**Table of work function and density of states near the Fermi level for films with (100) faces that contain silicon**

Each of the 16 films with (100) faces that contain silicon in this table has its work function and density of states near the Fermi level given, calculated with LDA in VASP 6.6.1. Structure relaxation was done separately, with r2SCAN.

```
crystal          crystal structure    film  work function (eV)  DOS within 0.2 eV of the Fermi level (states/eV per atom)
CeCu2Si2(100)               I4/mmm   6.0 Å               4.203                                                      2.766
Hf3Si2(100)                 P4/mbm   3.5 Å               4.052                                                      1.302
Ti2NiIrSi2(100)             Pmn2_1   5.6 Å               4.752                                                      1.085
Ti2SiGe(100)                Pmn2_1   3.7 Å               4.537                                                      0.985
HfVSi(100)                  P4/nmm   9.1 Å               4.326                                                      0.877
TiNiSiGe(100)               Pmn2_1   5.8 Å               4.678                                                      0.818
ZrNi2Si2(100)               I4/mmm  11.2 Å               4.814                                                      0.763
Hf2Si(100)                  I4/mcm  13.0 Å               3.201                                                      0.664
ThPt2Si2(100)               P4/nmm   8.5 Å               4.286                                                      0.609
CoIrSiGe(100)                 P2_1  18.4 Å               4.836                                                      0.583
HfSi(100)                     Pnma  13.7 Å               3.080                                                      0.523
TiTaSi2Ge2(100)                 C2   8.5 Å               4.480                                                      0.516
ThCu2Si2(100)               I4/mmm   8.2 Å               4.277                                                      0.505
ZrTiSi2Ge2(100)                 C2   8.7 Å               4.284                                                      0.501
YCu2Si2(100)                I4/mmm   7.9 Å               4.374                                                      0.469
PdRuSiGe(100)                 P2_1  14.4 Å               4.644                                                      0.319
```

The density of states near the Fermi level ranges from 0.319 states/eV per atom for PdRuSiGe(100) up to 2.766 states/eV per atom for CeCu2Si2(100). No clear link between the density of states near the Fermi level and the work function shows up in these rows. HfSi(100) (density of states near the Fermi level 0.523 states/eV per atom) and TiTaSi2Ge2(100) (density of states near the Fermi level 0.516 states/eV per atom) are nearly level in density of states near the Fermi level. In work function they differ clearly, 3.080 eV against 4.480 eV. Split the table: 3 crystals contain copper. Their mean density of states near the Fermi level is 1.247 states/eV per atom, against 0.734 states/eV per atom for the rest.